The table below lists the maximum gap near the Fermi level and maximum shift of a host atom of 13 antimony vacancies, calculated with rVV10 in the unnamed code.

| crystal | crystal structure | defect | max. gap near the Fermi level (eV) | max. shift of a host atom (Å) |
|---|---|---|---|---|
| SbAsS3 | C2/m | Sb vacancy, cell of 29 atoms | 0.9 | 0.837 |
| GeSb2S4 | R3m | Sb vacancy (site 2 of 2), cell of 27 atoms | 0.3 | 0.505 |
| GeSb2Te2Se2 | R3m | Sb vacancy (next to 6 Se), cell of 27 atoms | 0.3 | 0.392 |
| GeSb2Te2S2 | R3m | Sb vacancy (site 1 of 2), cell of 27 atoms | 0.5 | 0.321 |
| GeBiSbTe4 | R3m | Sb vacancy, cell of 27 atoms | 0.2 | 0.290 |
| Ge2Sb2Te5 | P-3m1 | Sb vacancy, cell of 35 atoms | 0.5 | 0.279 |
| GeSnSb4Te8 | R-3m | Sb vacancy (site 2 of 2), cell of 41 atoms | 0.3 | 0.276 |
| GeSb4Te7 | P-3m1 | Sb vacancy (site 2 of 2), cell of 35 atoms | 0.3 | 0.225 |
| PbSb4Te7 | P-3m1 | Sb vacancy (site 2 of 2), cell of 35 atoms | 0.2 | 0.220 |
| GeBi2Sb2Te7 | P3m1 | Sb vacancy (site 2 of 2), cell of 35 atoms | 0.4 | 0.216 |
| ScGe2SbTe5 | P3m1 | Sb vacancy, cell of 35 atoms | 0.6 | 0.205 |
| Bi2Sb2Te5S | Cm | Sb vacancy (site 1 of 2), cell of 29 atoms | 0.4 | 0.141 |
| Bi2Sb2Te3Se3 | R3m | Sb vacancy (site 2 of 2), cell of 29 atoms | 0.3 | 0.113 |

The Sb vacancy in SbAsS3 has the largest maximum shift of a host atom in the table, at 0.837 Å, and the Sb vacancy in Bi2Sb2Te3Se3 the smallest, at 0.113 Å. The maximum shift of a host atom and the maximum gap near the Fermi level vary largely independently of each other across the table. On average, the maximum shift of a host atom comes to 0.451 Å for the 4 crystals that contain sulfur and to 0.246 Å for the remaining ones.